# Computed bulk moduli of crystals that contain osmium

Here we list bulk moduli for 6 crystals that contain osmium. The calculations used PBEsol and were run in the unnamed code. Unlike the other values, the mean atomic mass does not come from the calculations. It is fixed by the formula.

\begin{tabular}{lrrr}
\hline
crystal & structure & bulk modulus (GPa) & mean atomic mass (u) \\
\hline
OsAl & Pm-3m & 252 & 108.6 \\
OsTe2 & Pa-3 & 147 & 148.5 \\
SiOs & Pm-3m & 313 & 109.2 \\
HfOs & CsCl type & 239 & 184.4 \\
TiOs & CsCl type & 267 & 119.0 \\
OsN2 & Pnnm & 389 & 72.7 \\
\hline
\end{tabular}

OsN2 has the highest bulk modulus in the table, 389 GPa. OsTe2 has the lowest bulk modulus, 147 GPa. The table shows a trend. Where the bulk modulus is higher, the mean atomic mass is mostly lower. The trend does not hold for SiOs and OsAl. Bulk modulus: 313 GPa for SiOs, 252 GPa for OsAl. Mean atomic mass: 109.2 u for SiOs, 108.6 u for OsAl. So SiOs has the higher bulk modulus, but its mean atomic mass is higher.